I used UPET 0.3.1 with PET-MAD-S 1.6 to calculate the distance to the site's neighbours and change in volume per atom of 10 palladium-doped crystals, and the table lists the results.

| crystal | crystal structure | defect | mean distance to neighbours (Å) | change in volume (%) |
|---|---|---|---|---|
| Ni3PtSi8 | P4/mmm | Pd-doped, cell of 24 atoms | 2.4588 | 3.087 |
| NiRuSi4 | P4/mmm | Pd-doped, cell of 24 atoms | 2.4838 | 0.768 |
| RuO2 | P4_2/mnm | Pd-doped, cell of 24 atoms | 2.0474 | 0.717 |
| ZrRu | CsCl type | Pd-doped, cell of 32 atoms | 2.8639 | 0.667 |
| AlNi | CsCl type | Pd-doped, cell of 32 atoms | 2.5769 | 0.480 |
| Al2RhRu | P4/mmm | Pd-doped, cell of 32 atoms | 2.6138 | 0.228 |
| Cu3Pt | Cu3Au type | Pd-doped, cell of 32 atoms | 2.6050 | -0.138 |
| AlAg | P2/m | Pd-doped, cell of 32 atoms | 2.8541 | -0.545 |
| Ca4Ag2PbBi | R-3m | Pd-doped, cell of 32 atoms | 3.4834 | -0.800 |
| Al3Ag | Cmmm | Pd-doped, cell of 32 atoms | 2.7877 | -0.991 |

Where one crystal has a larger change in volume per atom than another, its distance to the site's neighbours is in most cases smaller. The tendency does not hold for Pd-doped ZrRu and Pd-doped Cu3Pt. The change in volume per atom is 0.667 % for Pd-doped ZrRu and -0.138 % for Pd-doped Cu3Pt, so it is larger for Pd-doped ZrRu, whereas the distance to the site's neighbours of Pd-doped ZrRu (2.8639 Å) is larger than that of Pd-doped Cu3Pt (2.6050 Å).